The table lists the effective hole mass and band gap of 20 crystals that contain silicon, as calculated at the r2SCAN level with VASP. The geometries used were obtained from a preceding relaxation with PBE. The mean atomic mass was determined from the formula of each crystal, not from the calculations.

<table>
<tr><th>crystal</th><th>structure</th><th>hole mass (mₑ)</th><th>mean atomic mass (u)</th><th>band gap (eV)</th></tr>
<tr><td>ZrSiC2</td><td>P3m1</td><td>0.82</td><td>35.83</td><td>0.87</td></tr>
<tr><td>YTaSi2O8</td><td>I-4m2</td><td>2.48</td><td>37.83</td><td>3.76</td></tr>
<tr><td>HfSiO4</td><td>P2_1/m</td><td>2.35</td><td>45.10</td><td>5.21</td></tr>
<tr><td>ScInSiGeO7</td><td>P1</td><td>2.17</td><td>33.86</td><td>3.75</td></tr>
<tr><td>Si5Ge7</td><td>P3m1</td><td>0.12</td><td>54.07</td><td>0.72</td></tr>
<tr><td>TiSi5N8</td><td>R-3m</td><td>0.59</td><td>21.45</td><td>1.35</td></tr>
<tr><td>Hf4Ti2SiGeO16</td><td>Pmmm</td><td>1.85</td><td>48.60</td><td>1.89</td></tr>
<tr><td>Y3Si6N11</td><td>P4bm</td><td>1.57</td><td>29.47</td><td>3.48</td></tr>
<tr><td>Si6GeSnO16</td><td>Fmmm</td><td>1.35</td><td>25.66</td><td>4.10</td></tr>
<tr><td>Ge2SiN4</td><td>R3m</td><td>0.69</td><td>32.77</td><td>2.35</td></tr>
<tr><td>Si9Ge</td><td>R3m</td><td>0.21</td><td>32.54</td><td>0.77</td></tr>
<tr><td>TaSi2BiO8</td><td>I-4m2</td><td>0.59</td><td>47.84</td><td>2.01</td></tr>
<tr><td>SiGe3Pb4C8</td><td>I-4m2</td><td>0.15</td><td>73.18</td><td>0.63</td></tr>
<tr><td>Zr2Si3C5</td><td>R3m</td><td>0.24</td><td>32.68</td><td>0.53</td></tr>
<tr><td>Si3SnC4</td><td>R3m</td><td>0.54</td><td>31.38</td><td>0.83</td></tr>
<tr><td>ZrSi5N8</td><td>R-3m</td><td>0.65</td><td>24.55</td><td>2.11</td></tr>
<tr><td>ZrSi2GeO8</td><td>P2/m</td><td>1.58</td><td>29.00</td><td>1.97</td></tr>
<tr><td>SiGeSn2O8</td><td>Pm</td><td>1.61</td><td>38.84</td><td>1.86</td></tr>
<tr><td>Si3GePb4C8</td><td>I-4m2</td><td>0.23</td><td>67.61</td><td>1.02</td></tr>
<tr><td>Si13Ge3</td><td>Cm</td><td>0.20</td><td>36.44</td><td>0.71</td></tr>
</table>

A tendency is observed for the effective hole mass to be larger where the band gap is larger. Ge2SiN4 goes against this: its band gap is larger than that of SiGeSn2O8 (2.35 eV against 1.86 eV), yet its effective hole mass is smaller (0.69 mₑ against 1.61 mₑ). A mean effective hole mass of 1.75 mₑ is obtained for the 8 crystals that contain oxygen, compared with 0.50 mₑ for the rest. The effective hole mass ranges from 0.12 mₑ for Si5Ge7 to 2.48 mₑ for YTaSi2O8. Such calculations leave open whether all of these crystals can be produced, and some of them exist only on paper.